Crystals that contain titanium: longitudinal speed of sound, shear modulus and mean nearest-neighbour distance

I calculated the longitudinal speed of sound, shear modulus and mean nearest-neighbour distance of 12 crystals that contain titanium with rigid-ion Morse in LAMMPS, and the table below lists the results.

```
crystal     structure  longitudinal speed of sound (km/s)  shear modulus (GPa)  mean nearest-neighbour distance (Å)
TiSiGe2O8        Cmmm                               9.577                  151                               1.8725
Ti3GeO8          C2/m                               9.528                  139                               1.9238
Ca2TiSnO6       Fm-3m                               7.941                   96                               2.1034
BaSr2Ti3O9       Cmmm                               7.327                   92                               2.1293
TiSi2SnO8       I-4m2                               8.447                   85                               1.6724
Ca2ZrTiO6        P4mm                               8.015                   82                               2.0967
Mg2TiSiO6         R-3                               8.780                   78                               1.8488
TiSnO4          I-4m2                               7.325                   75                               1.9734
Li2TiCoO4        C2/m                               6.601                   44                               1.9961
TiSiSnO6           P1                               5.440                   34                               1.6905
TiSiO4             P2                               4.471                   24                               1.6501
Ti2GeO6            C2                               5.492                   19                               1.7438
```

Where the longitudinal speed of sound is higher, the shear modulus tends to be higher too, with some exceptions. An exception I find is Mg2TiSiO6, whose longitudinal speed of sound (8.780 km/s) is higher than that of Ca2TiSnO6 (7.941 km/s) while its shear modulus (78 GPa) is lower than that of Ca2TiSnO6 (96 GPa). TiSiGe2O8 has the highest longitudinal speed of sound in the table, 9.577 km/s, and TiSiO4 the lowest, 4.471 km/s.